**Crystals that contain samarium: volume per atom and net spin moment per atom outside the frozen 4f shells**

Listed below are 6 crystals that contain samarium together with their volume per atom and net spin moment per atom outside the frozen 4f shells. The values come from PBE calculations performed in VASP. Unlike the other columns, the mean atomic mass is obtained from the formula rather than from the calculations.

| crystal | mean atomic mass (u) | volume per atom (Å³) | net moment per atom, without frozen 4f (μB) |
|---|---|---|---|
| SmMn4Ga2Ni6 (P4/nmm) | 66.3 | 13.75 | 1.17 |
| SmFe6S8 (R-3) | 49.5 | 15.69 | 0.73 |
| SmMn4SiGe (Pnnm) | 67.3 | 14.59 | 0.11 |
| Sm2NiAsP (P6_3/mmc) | 93.1 | 21.27 | 0.00 |
| Sm3MnGaS7 (P6_3) | 66.7 | 21.72 | 0.00 |
| RbSmFe4As4 (P4/mmm) | 75.9 | 18.99 | 0.00 |

In general, the volume per atom falls as the net spin moment per atom outside the frozen 4f shells rises, though not in every case. SmFe6S8 and SmMn4SiGe run counter to this tendency. SmFe6S8 has the larger net spin moment per atom outside the frozen 4f shells of the two, 0.73 μB against 0.11 μB, but a larger volume per atom, 15.69 Å³ against 14.59 Å³. With PBE, volumes usually come out slightly larger than measured, and densities correspondingly slightly too low.